### Computed values: volume per atom, formation energy and density of crystals that contain barium

This table holds calculated volume per atom, formation energy and density for 11 crystals that contain barium. The method was MACE-MPA-0, run in MACE. One column is different: the mean atomic mass is taken from the formula, not from the calculations.

| crystal | mean atomic mass (u) | volume per atom (Å³) | formation energy (eV/atom) | density (g/cm³) |
|---|---|---|---|---|
| BaSrZrTiO6 (Pmm2) | 46.00 | 14.1 | -3.3087 | 5.41 |
| Ba2SiGeO6 (Fm-3m) | 47.14 | 12.0 | -2.4034 | 6.53 |
| BaCaZrHfO6 (I-4) | 54.31 | 14.2 | -3.4248 | 6.34 |
| BaSrTiPbO6 (Cm) | 57.60 | 14.2 | -2.5265 | 6.74 |
| BaSrHfSnO6 (I-4) | 61.81 | 14.3 | -2.9528 | 7.20 |
| BaCaIrO4 (I4mm) | 61.95 | 14.5 | -2.0032 | 7.10 |
| BaSrPt2O6 (P-6m2) | 71.11 | 15.4 | -1.5846 | 7.64 |
| Ba2HfTaO6 (P4/mmm) | 73.01 | 14.5 | -3.2497 | 8.34 |
| Ba3GeS4 (Pm-3m) | 76.61 | 30.9 | -1.4863 | 4.11 |
| Ba3EuO4 (Pm-3m) | 78.49 | 20.8 | -2.6149 | 6.28 |
| BaSrCrBiSe6 (F-43m) | 95.98 | 29.3 | -0.8190 | 5.44 |

Of all the crystals here, Ba2HfTaO6 has the highest density: 8.34 g/cm³. At the other end sits Ba3GeS4, with 4.11 g/cm³. Sorting by density does not sort by volume per atom. In this set they seem unrelated. The density follows from two numbers: mean atomic mass and volume per atom. Mass in u over volume in Å³, times 1.6605, gives g/cm³.

Calculations like these do not tell us whether every crystal here can be made. Some exist only on paper.